# Films that contain arsenic: ionisation energy, band gap and electron affinity

This table covers 10 films that contain arsenic and gives ionisation energy, band gap and electron affinity for each. The values come from HSE06@PBE calculations run in GPAW 26.7.0. The structures were relaxed beforehand with PBEsol.

```json
[
  {"crystal": "AlInAs2(11-20)", "crystal structure": "R3m", "film": "8.3 Å", "ionisation energy (eV)": 5.5, "band gap (eV)": 1.777, "electron affinity (eV)": 3.73},
  {"crystal": "KMgAs(11-20)", "crystal structure": "P6_3mc", "film": "4.5 Å", "ionisation energy (eV)": 3.4, "band gap (eV)": 1.596, "electron affinity (eV)": 1.83},
  {"crystal": "Al5InAs3P3(010)", "crystal structure": "Cm", "film": "17.9 Å", "ionisation energy (eV)": 5.7, "band gap (eV)": 1.578, "electron affinity (eV)": 4.12},
  {"crystal": "Ba2CdAs2(100)", "crystal structure": "Cmc2_1", "film": "4.6 Å", "ionisation energy (eV)": 3.0, "band gap (eV)": 1.552, "electron affinity (eV)": 1.42},
  {"crystal": "AlIn2As3(010)", "crystal structure": "Imm2", "film": "18.9 Å", "ionisation energy (eV)": 5.3, "band gap (eV)": 1.410, "electron affinity (eV)": 3.88},
  {"crystal": "GaAs(110)", "crystal structure": "zinc blende", "film": "22.0 Å", "ionisation energy (eV)": 5.2, "band gap (eV)": 1.398, "electron affinity (eV)": 3.84},
  {"crystal": "In3AsP2(11-20)", "crystal structure": "P3m1", "film": "6.3 Å", "ionisation energy (eV)": 5.5, "band gap (eV)": 1.087, "electron affinity (eV)": 4.39},
  {"crystal": "Ga2AsP(110)", "crystal structure": "I-42d", "film": "5.9 Å", "ionisation energy (eV)": 5.5, "band gap (eV)": 0.860, "electron affinity (eV)": 4.69},
  {"crystal": "AlGaInAs3(010)", "crystal structure": "Imm2", "film": "6.2 Å", "ionisation energy (eV)": 5.4, "band gap (eV)": 0.773, "electron affinity (eV)": 4.58},
  {"crystal": "Ga3SbAs2(100)", "crystal structure": "Imm2", "film": "6.2 Å", "ionisation energy (eV)": 5.2, "band gap (eV)": 0.665, "electron affinity (eV)": 4.49}
]
```

Sort the rows by electron affinity, and the band gap mostly falls. AlInAs2(11-20) breaks the tendency. With 3.73 eV, its electron affinity is larger than the 1.42 eV of Ba2CdAs2(100). Its band gap of 1.777 eV is larger than the 1.552 eV of Ba2CdAs2(100). Of the crystals, 4 contain gallium. Their mean band gap is 0.924 eV, against 1.500 eV for the others.